Crystals of space group I4mm: calculated minimum optical phonon frequency, mean nearest-neighbour distance and maximum zone-centre phonon frequency without LO shift

The table below collects the calculated minimum optical phonon frequency, mean nearest-neighbour distance and maximum zone-centre phonon frequency without LO shift of 10 crystals of space group I4mm, obtained with PET-OMat-S in UPET 0.3.1.

```
crystal    min. optical phonon at Γ (cm⁻¹)  mean nearest-neighbour distance (Å)  max. phonon at Γ, no LO shift (cm⁻¹)
Cd2SnSe2S                           -35.29                                 2.75                                   206
CdRhGe3                              59.31                                 2.63                                   220
LaNi2GeSn                           -25.45                                 2.58                                   240
BaInNi2Ge                           -42.56                                 2.62                                   247
AlNiAg                              125.69                                 2.53                                   291
NiRuSi3                             110.45                                 2.39                                   417
Ta3Nb4N7                             42.05                                 2.20                                   577
HfCrRuN3                           -190.95                                 2.08                                   607
VWO5                               -556.19                                 1.86                                   966
ZrWO5                              -166.44                                 1.90                                   977
```

Between VWO5 and Cd2SnSe2S lies the full spread in mean nearest-neighbour distance, from 1.86 Å to 2.75 Å. Crystals with a larger mean nearest-neighbour distance mostly have a lower maximum zone-centre phonon frequency without LO shift. An exception appears with BaInNi2Ge and LaNi2GeSn. Although BaInNi2Ge has the larger mean nearest-neighbour distance (2.62 Å against 2.58 Å), its maximum zone-centre phonon frequency without LO shift of 247 cm⁻¹ is higher than the 240 cm⁻¹ of LaNi2GeSn.

In the table of phonon frequencies, negative entries stand for imaginary frequencies, and an imaginary frequency indicates that the structure is not stable in this form. As with any calculations of this type, they do not establish that all of these crystals can be made, and some exist only on paper.